# Mean nearest-neighbour distance and surface energy for films that contain palladium

Below you will find 9 films that contain palladium. Their mean nearest-neighbour distance and surface energy were computed with MEAM in LAMMPS 22 Jul 2025.

| crystal | crystal structure | film | mean nearest-neighbour distance (Å) | surface energy (J/m²) |
|---|---|---|---|---|
| AlPd(110) | P2_13 | 3.4 Å | 2.3289 | 1.2 |
| NiPd(11-20) | WC type | 8.1 Å | 2.4951 | 1.6 |
| Fe3Pd(110) | Fm-3m | 6.2 Å | 2.4796 | 1.8 |
| Ni2Pd(010) | Immm | 5.3 Å | 2.5312 | 1.8 |
| Ni3Pd2(001) | Immm | 6.8 Å | 2.5249 | 1.8 |
| FePd(11-20) | WC type | 4.1 Å | 2.5432 | 2.0 |
| TiPd3(0001) | P6_3/mmc | 11.3 Å | 2.7437 | 2.0 |
| CoPd(100) | Pmmn | 6.6 Å | 2.5360 | 2.0 |
| Co4Pd3(100) | C2/m | 15.6 Å | 2.5550 | 2.2 |

If you compare pairs of crystals, the one with the higher surface energy mostly also has the larger mean nearest-neighbour distance. An example that breaks the pattern: Fe3Pd(110) (surface energy 1.8 J/m², mean nearest-neighbour distance 2.4796 Å) and NiPd(11-20) (surface energy 1.6 J/m², mean nearest-neighbour distance 2.4951 Å). Although the surface energy of Fe3Pd(110) is higher, its mean nearest-neighbour distance is smaller. The largest mean nearest-neighbour distance in the table belongs to TiPd3(0001) (2.7437 Å). The smallest mean nearest-neighbour distance belongs to AlPd(110) (2.3289 Å).